## Crystals that contain copper: density and mean nearest-neighbour distance

For 16 crystals that contain copper, the density and mean nearest-neighbour distance were calculated with MACE-MPA-0 using MACE 0.3.16. The results are collected in the following table. The mean atomic mass listed in the table is not a calculated result. It follows directly from the chemical formula.

```
crystal     structure  mean atomic mass (u)  density (g/cm³)  mean nearest-neighbour distance (Å)
TlCu2Te2       I4/mmm                 117.3            7.603                               2.8338
Cu4SiGeTe6         Cm                  93.4            5.682                               2.5784
TiCu2W         P4/mmm                  89.7           10.434                               2.7138
Cu2AgSb          P3m1                  89.2            8.338                               2.6250
Al2CuAuSe4        I-4                  78.8            5.542                               2.4573
CuBiO2           P3m1                  76.1            7.700                               2.3207
La4CuPdO8        C2/m                  61.0            6.549                               2.1705
Al3Cu3Rh2       P-6m2                  59.7            6.771                               2.4756
CdCuAgSiS4        I-4                  55.0            4.314                               2.2852
GaInCu2S4         I-4                  55.0            4.447                               2.3458
Al3NiCuRu        Amm2                  50.7            6.326                               2.4842
TaNbCu2O6         R-3                  49.7            7.192                               2.0153
In2CuGeO6       P-6m2                  46.2            6.330                               1.9722
ScInCu2O4        C2/m                  43.9            5.295                               1.9286
TiCu2SnO6          R3                  39.0            5.797                               1.9772
MgZn2CuO4          Pm                  35.3            4.790                               1.9807
```

TlCu2Te2 shows the largest mean nearest-neighbour distance, 2.8338 Å, whereas ScInCu2O4 shows the smallest, 1.9286 Å. A higher mean atomic mass generally goes together with a larger mean nearest-neighbour distance in this table.

The tendency does not hold for CuBiO2 and Al3NiCuRu. Although the mean atomic mass of CuBiO2 is higher (76.1 u, compared with 50.7 u), its mean nearest-neighbour distance of 2.3207 Å is smaller than the 2.4842 Å of Al3NiCuRu. The comparison of La4CuPdO8 with GaInCu2S4 gives one more exception. La4CuPdO8 has the higher mean atomic mass (61.0 u, against 55.0 u for GaInCu2S4), while its mean nearest-neighbour distance of 2.1705 Å is nonetheless smaller than the 2.3458 Å found for GaInCu2S4.